Computed density and mean nearest-neighbour distance of selected crystals of space group P3m1

This table collects calculated density and mean nearest-neighbour distance for 10 crystals of space group P3m1, obtained with r2SCAN in the unnamed code. The mean atomic mass is taken from the formula, so it is not an output of the calculations.

```
crystal,mean atomic mass (u),density (g/cm³),mean nearest-neighbour distance (Å)
AuPtSnBi,179.9,12.9,2.7801
Cd3HgTe2Se2,118.9,6.2,2.7214
YAuSe2,111.0,6.7,2.6839
Zn5HgTe5S,99.8,5.9,2.5913
Al6SbP5,36.5,2.8,2.3969
Zr2NbW3N6,75.9,11.7,2.1783
WMoB,96.9,12.5,2.1628
GaB2As3,52.7,5.3,2.1277
TiNb2GeC4,44.3,5.5,2.0418
TiRuCN,43.7,7.2,2.0215
```

The mean nearest-neighbour distance and the mean atomic mass tend to rise together: a larger mean nearest-neighbour distance usually goes with a higher mean atomic mass. Al6SbP5 and GaB2As3 break the pattern. The mean nearest-neighbour distance is 2.3969 Å for Al6SbP5 and 2.1277 Å for GaB2As3, yet the mean atomic mass of Al6SbP5, 36.5 u, is lower than the 52.7 u of GaB2As3. Among these crystals, the mean nearest-neighbour distance is largest for AuPtSnBi (2.7801 Å) and smallest for TiRuCN (2.0215 Å).